### Calculated distance to the site's neighbours, change in volume per atom and substitution energy of point defects in crystals that contain nitrogen

For 14 point defects in crystals that contain nitrogen, the distance to the site's neighbours, change in volume per atom and substitution energy were calculated with SevenNet-l3i5 using SevenNet, and the results are collected in the table below.

| crystal | crystal structure | defect | mean distance to neighbours (Å) | change in volume (%) | substitution energy (eV) |
|---|---|---|---|---|---|
| GaN | zinc blende | C-doped, cell of 32 atoms | 1.945 | 0.248 | 2.6 |
| Nb4N5 | I4/m | C-doped, cell of 36 atoms | 2.163 | 0.252 | 1.6 |
| NbMoN2 | P-3m1 | In-doped, cell of 32 atoms | 2.445 | 1.553 | 0.7 |
| TaNbN | P31m | O-doped, cell of 27 atoms | 2.220 | -0.004 | 0.0 |
| Hf3N4 | I-43d | Bi-doped, cell of 28 atoms | 2.462 | 3.608 | 7.0 |
| InAlN2 | I-42d | Pb-doped, cell of 32 atoms | 2.282 | 1.146 | 2.0 |
| ZrSi2Ge2SnN8 | Pm | B-doped, cell of 42 atoms | 1.632 | -2.540 | 0.6 |
| ZnSiN2 | P3m1 | Al-doped, cell of 36 atoms | 1.882 | -0.839 | -2.9 |
| Hf4CN2 | I4/mmm | S-doped, cell of 35 atoms | 2.447 | 2.281 | 1.3 |
| SiGe2Sn3N8 | Imm2 | Al-doped, cell of 28 atoms | 2.082 | -1.049 | -2.5 |
| Zr3Hf2NbN6 | P3m1 | W-doped, cell of 48 atoms | 2.191 | -0.004 | 2.7 |
| Nb2WCN2 | Amm2 | Sb-doped, cell of 30 atoms | 2.444 | 1.225 | 4.6 |
| TaNb2CN2 | C2 | B-doped, +2.4% biaxial strain in the (100) plane, cell of 24 atoms | 2.301 | 0.428 | 0.9 |
| Y3Sc2Al2N7 | R3m | S-doped, cell of 42 atoms | 2.525 | 3.703 | -0.3 |

The change in volume per atom and the distance to the site's neighbours tend to increase together: crystals with a larger change in volume per atom mostly show a larger distance to the site's neighbours. C-doped Nb4N5 departs from this tendency: its change in volume per atom is larger than that of O-doped TaNbN (0.252 % against -0.004 %), yet its distance to the site's neighbours is smaller (2.163 Å against 2.220 Å).

Among these crystals, the change in volume per atom is largest for S-doped Y3Sc2Al2N7 (3.703 %) and smallest for B-doped ZrSi2Ge2SnN8 (-2.540 %). The 3 crystals that contain silicon have a mean change in volume per atom of -1.476 %, against 1.312 % for the remaining crystals. Each defect is taken to be neutral, and its energy is calculated for the exchange of atoms with the pure elements.